## Calculated shear modulus and maximum zone-centre phonon frequency without LO shift for crystals that contain indium

Here are 15 crystals that contain indium. For each I give the shear modulus and maximum zone-centre phonon frequency without LO shift as I calculated them at the PET-OMat-S+D3(BJ) level with UPET.

| crystal | structure | shear modulus (GPa) | max. phonon at Γ, no LO shift (cm⁻¹) |
|---|---|---|---|
| Sc4InN5 | Immm | 138.3 | 628.55 |
| Ga5InSe6 | Cm | 17.8 | 290.90 |
| Sc5InN6 | P4/mmm | 141.9 | 638.34 |
| AlGa4InAs6 | R3 | 35.7 | 356.53 |
| Sc2AlInN4 | P4/mmm | 136.2 | 753.73 |
| InB5N6 | P-62m | 82.9 | 1531.85 |
| In3BiS6 | P2_1/m | 20.8 | 334.13 |
| Ga3In3Te2Se4 | Cm | 15.1 | 253.52 |
| Ga3In2Sb5 | I-4m2 | 23.3 | 215.27 |
| In4Bi2Te8Se | Cm | 12.3 | 156.73 |
| Y2Sc3In2N7 | R3m | 109.4 | 606.99 |
| In4SeS3 | P3m1 | 15.4 | 284.58 |
| In2Te5 | I4/m | 16.0 | 186.98 |
| In8As5P3 | Pm | 26.9 | 313.53 |
| ZnInCuSe3 | Cm | 22.1 | 229.58 |

Where the shear modulus is higher, the maximum zone-centre phonon frequency without LO shift is mostly higher as well. Compare Sc4InN5 with InB5N6. The shear modulus of Sc4InN5 is 138.3 GPa, that of InB5N6 82.9 GPa, but the maximum zone-centre phonon frequency without LO shift of Sc4InN5, 628.55 cm⁻¹, is lower than that of InB5N6, 1531.85 cm⁻¹.